Elastic constant C12 and Fermi velocity of crystals with the bcc structure

Here we list 6 crystals with the bcc structure together with their elastic constant C12 and Fermi velocity. The values are results of rev-vdW-DF2 calculations that we run in CP2K 2026.2.

```
crystal  C12 (GPa)  mean Fermi velocity (×10⁵ m/s)
Rb             4.5                           7.375
Ta           160.1                           6.009
Ag            99.3                          13.906
Li            12.5                           8.671
Mo           163.3                           8.001
Tl            28.3                          11.693
```

We find no clear link between Fermi velocity and elastic constant C12 in these data. The elastic constant C12 ranges from 4.5 GPa for Rb to 163.3 GPa for Mo.